The table below gives the maximum atomic spin moment and maximum gap near the Fermi level of 9 aluminium vacancies. All values were obtained from HSE06@PBE calculations carried out in GPAW. Structural relaxation had been performed separately, using r2SCAN, before the properties were calculated.

| crystal | crystal structure | defect | max. spin moment of an atom (μB) | max. gap near the Fermi level (eV) |
|---|---|---|---|---|
| Al2CdSe4 | I-4 | Al vacancy (site 1 of 2), cell of 34 atoms | 0.202 | 1.3 |
| Al2GaInN4 | Pm | Al vacancy (site 2 of 2), cell of 31 atoms | 0.228 | 1.4 |
| AlBN2 | R3m | Al vacancy, cell of 27 atoms | 0.304 | 2.3 |
| Al2GaN3 | Cm | Al vacancy (site 4 of 4), cell of 35 atoms | 0.247 | 2.3 |
| AlCl3 | – | Al vacancy, sheet, cell of 31 atoms | 0.229 | 2.5 |
| AlN | wurtzite | Al vacancy, cell of 35 atoms | 0.226 | 3.2 |
| Al2O3 | C2/m | Al vacancy (4-fold site), cell of 29 atoms | 0.468 | 4.1 |
| Al2SiO5 | Pnma | Al vacancy (4-fold site), cell of 31 atoms | 0.482 | 4.3 |
| AlF3 | ReO3 type | Al vacancy, cell of 31 atoms | 0.332 | 8.6 |

- The maximum atomic spin moment and the maximum gap near the Fermi level broadly increase together across the table.
- The comparison of the Al vacancy in AlBN2 with the Al vacancy in AlN runs counter to this trend. Although the Al vacancy in AlBN2 has the larger maximum atomic spin moment of the two (0.304 μB against 0.226 μB), its maximum gap near the Fermi level is smaller (2.3 eV against 3.2 eV).
- Values of the maximum gap near the Fermi level range from 1.3 eV for the Al vacancy in Al2CdSe4 to 8.6 eV for the Al vacancy in AlF3.